Below are 15 crystals that contain silicon. We calculated their band gaps with PBE+D3(BJ), using GPAW. Before these calculations, the structures were relaxed with a different method, PBE. The mean atomic mass is not a calculated result. It follows from the formula.

<table>
<tr><th>crystal</th><th>structure</th><th>mean atomic mass (u)</th><th>band gap (eV)</th></tr>
<tr><td>SiO2</td><td>Fd-3m</td><td>20.03</td><td>6.37</td></tr>
<tr><td>SiO2</td><td>C222_1</td><td>20.03</td><td>5.56</td></tr>
<tr><td>MgSiN2</td><td>I-42d</td><td>20.10</td><td>3.47</td></tr>
<tr><td>MgSiN2</td><td>P-6m2</td><td>20.10</td><td>0.00</td></tr>
<tr><td>Mg3SiO5</td><td>R3m</td><td>20.11</td><td>2.50</td></tr>
<tr><td>Si5P6O25</td><td>R-3</td><td>20.17</td><td>5.62</td></tr>
<tr><td>Ca3SiO5</td><td>R3m</td><td>25.37</td><td>3.32</td></tr>
<tr><td>ZnSiO3</td><td>R-3</td><td>28.29</td><td>3.49</td></tr>
<tr><td>SiGeN2O</td><td>Cm</td><td>28.95</td><td>3.44</td></tr>
<tr><td>ZnSiN2</td><td>Pna2_1</td><td>30.37</td><td>3.22</td></tr>
<tr><td>Zn3SiO5</td><td>R3m</td><td>33.80</td><td>1.05</td></tr>
<tr><td>Zn4SiGeSn2O12</td><td>R3</td><td>39.58</td><td>1.36</td></tr>
<tr><td>Ce2Al2SiGe</td><td>Imm2</td><td>72.49</td><td>0.00</td></tr>
<tr><td>Si3GeSn4</td><td>Pm</td><td>78.97</td><td>0.00</td></tr>
<tr><td>SiPb</td><td>wurtzite</td><td>117.64</td><td>0.00</td></tr>
</table>

Compare the band gap and mean atomic mass columns. Mostly, where the band gap is larger, the mean atomic mass is lower. Compare SiGeN2O (band gap 3.44 eV, mean atomic mass 28.95 u) with MgSiN2 (P-6m2) (band gap 0.00 eV, mean atomic mass 20.10 u). SiGeN2O has the larger band gap, yet the higher mean atomic mass. Take the 9 crystals that contain oxygen. On average, their band gap is 3.63 eV. The other crystals average 1.11 eV.